For 6 point defects in crystals that contain iron the calculated maximum atomic spin moment and outward shift of the neighbours are given below. The calculations used r2SCAN+rVV10 and were run in the unnamed plane-wave code.

\begin{tabular}{lrrrr}
\hline
crystal & crystal structure & defect & max. spin moment of an atom (μB) & mean outward shift of neighbours (Å) \\
\hline
AlFe3 & Fm-3m & Fe vacancy (next to 8 Fe), cell of 31 atoms & 2.8 & -0.2 \\
GaFe3Co4 & P4/mmm & Ga-on-Fe antisite (site 3 of 3), cell of 32 atoms & 3.0 & 0.0 \\
NbFeF6 & Fm-3m & Fe-on-Nb antisite, cell of 32 atoms & 4.0 & 0.0 \\
CrFeO3 & R-3 & Fe-on-Cr antisite, cell of 40 atoms & 3.8 & 0.0 \\
La2AlFeO6 & R-3 & Al vacancy, cell of 39 atoms & 3.9 & 0.2 \\
FeTe & P4/nmm & Fe vacancy, cell of 31 atoms & 2.9 & 0.0 \\
\hline
\end{tabular}

In most pairs of crystals, the one with the larger maximum atomic spin moment also has the larger outward shift of the neighbours. The tendency does not hold for the Fe-on-Nb antisite in NbFeF6 and the Al vacancy in La2AlFeO6. Although the Fe-on-Nb antisite in NbFeF6 has the larger maximum atomic spin moment, 4.0 μB compared with 3.9 μB, its outward shift of the neighbours of 0.0 Å is smaller than the 0.2 Å of the Al vacancy in La2AlFeO6. The maximum atomic spin moment is largest for the Fe-on-Nb antisite in NbFeF6, with 4.0 μB, and smallest for the Fe vacancy in AlFe3, with 2.8 μB.